# Density and maximum zone-centre phonon frequency without LO shift of crystals that contain tantalum from calculation

We calculated the density and maximum zone-centre phonon frequency without LO shift of 15 crystals that contain tantalum with MACE-MPA-0 in MACE 0.3.16, and the table collects the results.

| crystal | density (g/cm³) | max. phonon at Γ, no LO shift (cm⁻¹) |
|---|---|---|
| TaAlWC (R3m) | 11.77 | 513.1 |
| Ta3Sn (Pm-3n) | 14.78 | 133.9 |
| HfTa2Si6 (C222) | 8.74 | 370.9 |
| Mg2TaPt3 (P4/mmm) | 14.06 | 277.9 |
| TaNb4C5 (C2/m) | 8.94 | 648.7 |
| Ta2MoN3 (P3) | 12.43 | 487.5 |
| ScTaSn2O6 (P4/mmm) | 6.75 | 725.6 |
| LuTaO4 (Cmmm) | 8.97 | 786.8 |
| HfTa3C2O2 (P3m1) | 13.95 | 425.1 |
| HfTaPb2O6 (P4/mmm) | 10.29 | 611.6 |
| TaCrMo2N4 (P-6m2) | 10.03 | 553.2 |
| TaFePb2O6 (Pmm2) | 9.12 | 666.6 |
| TaCrWP3 (P3m1) | 10.05 | 288.1 |
| TaSiC2 (P6_3mc) | 7.76 | 611.2 |
| Na2ScTa2O8 (P4/mmm) | 4.91 | 822.2 |

Among these crystals, Na2ScTa2O8 has the lowest density, 4.91 g/cm³, while that of Ta3Sn is highest, 14.78 g/cm³. A higher density tends to go with a lower maximum zone-centre phonon frequency without LO shift in this table. HfTaPb2O6 and HfTa2Si6 go against this tendency: HfTaPb2O6 has the higher density (10.29 g/cm³ against 8.74 g/cm³), yet its maximum zone-centre phonon frequency without LO shift, 611.6 cm⁻¹, is higher than that of HfTa2Si6, 370.9 cm⁻¹.